**Results for films with (11-20) faces (minimum direct gap, electron affinity and ionisation energy)**

Here are 12 films with (11-20) faces. For each I give the minimum direct gap, electron affinity and ionisation energy as I calculated them at the PBEsol level with VASP. I should mention that the geometries were relaxed beforehand with PBE.

<table>
<tr><th>crystal</th><th>crystal structure</th><th>film</th><th>minimum direct gap (eV)</th><th>electron affinity (eV)</th><th>ionisation energy (eV)</th></tr>
<tr><td>Na3ICl2(11-20)</td><td>P-3m1</td><td>8.5 Å</td><td>3.36</td><td>2.3</td><td>5.665</td></tr>
<tr><td>LuF3(11-20)</td><td>P-3m1</td><td>3.9 Å</td><td>7.60</td><td>2.4</td><td>9.729</td></tr>
<tr><td>AlN(11-20)</td><td>wurtzite</td><td>9.4 Å</td><td>2.90</td><td>3.0</td><td>5.894</td></tr>
<tr><td>SiGeSn2(11-20)</td><td>P3m1</td><td>6.4 Å, H-capped</td><td>1.69</td><td>3.5</td><td>4.988</td></tr>
<tr><td>Sn4PbTe2S3(11-20)</td><td>R3m</td><td>8.6 Å</td><td>0.96</td><td>3.7</td><td>4.603</td></tr>
<tr><td>AlGaSbAs(11-20)</td><td>P3m1</td><td>8.4 Å</td><td>1.40</td><td>4.1</td><td>5.055</td></tr>
<tr><td>SnGeSiC(11-20)</td><td>R3m</td><td>3.8 Å</td><td>0.91</td><td>4.1</td><td>4.909</td></tr>
<tr><td>ZnCdTeSe(11-20)</td><td>R3m</td><td>8.8 Å</td><td>1.41</td><td>4.1</td><td>5.520</td></tr>
<tr><td>CdHgTeSe(11-20)</td><td>–</td><td>9 Å, Te at the surface</td><td>1.13</td><td>4.3</td><td>5.400</td></tr>
<tr><td>LiGaSe2(11-20)</td><td>R3m</td><td>8.1 Å</td><td>1.29</td><td>4.5</td><td>5.769</td></tr>
<tr><td>ZnSnAsP(11-20)</td><td>R3m</td><td>8.3 Å</td><td>0.40</td><td>4.6</td><td>4.932</td></tr>
<tr><td>BP(11-20)</td><td>R-3m</td><td>9.7 Å</td><td>0.72</td><td>5.0</td><td>5.312</td></tr>
</table>

Where the electron affinity is larger, the minimum direct gap is mostly smaller. I'd point out LiGaSe2(11-20) and SnGeSiC(11-20) as a counterexample. LiGaSe2(11-20) has an electron affinity of 4.5 eV and SnGeSiC(11-20) one of 4.1 eV, while their minimum direct gaps are 1.29 eV and 0.91 eV, so the minimum direct gap of LiGaSe2(11-20) is larger. The spread in minimum direct gap is set by LuF3(11-20), at 7.60 eV, and ZnSnAsP(11-20), at 0.40 eV.